Using UPET, we computed the Debye temperature, Young's modulus, longitudinal speed of sound and minimum optical phonon frequency of 7 crystals that contain ruthenium at the PET-OMat-S level. The results are listed in the table.

| crystal | elastic Debye temperature (K) | Young's modulus (GPa) | longitudinal speed of sound (km/s) | min. optical phonon at Γ (cm⁻¹) |
|---|---|---|---|---|
| Nb3Al7Ru2 (Fmmm) | 342.8 | 106 | 5.9 | 55.3 |
| Ga2IrRu (P4/mmm) | 360.1 | 229 | 5.0 | 81.2 |
| Ru2Sb2TeS (P2_1) | 363.9 | 184 | 5.2 | 86.3 |
| Ti2NiRuSi2 (R-3m) | 370.3 | 115 | 6.0 | 136.7 |
| TiNbCoRu (P4mm) | 398.5 | 193 | 5.8 | 139.5 |
| MnNi5PtRu (Immm) | 400.6 | 220 | 5.2 | 91.9 |
| CoRu3Si3Ge (Pm) | 477.1 | 241 | 6.4 | 118.9 |

For the majority of entries, a crystal whose minimum optical phonon frequency is higher than that of another also has a higher Debye temperature. For Ti2NiRuSi2 and MnNi5PtRu the trend is reversed: Ti2NiRuSi2 has the higher minimum optical phonon frequency of the two (136.7 cm⁻¹ against 91.9 cm⁻¹), while its Debye temperature is lower (370.3 K against 400.6 K). With a minimum optical phonon frequency of 139.5 cm⁻¹, TiNbCoRu stands at the upper end of the range, while Nb3Al7Ru2, at 55.3 cm⁻¹, marks the lower end.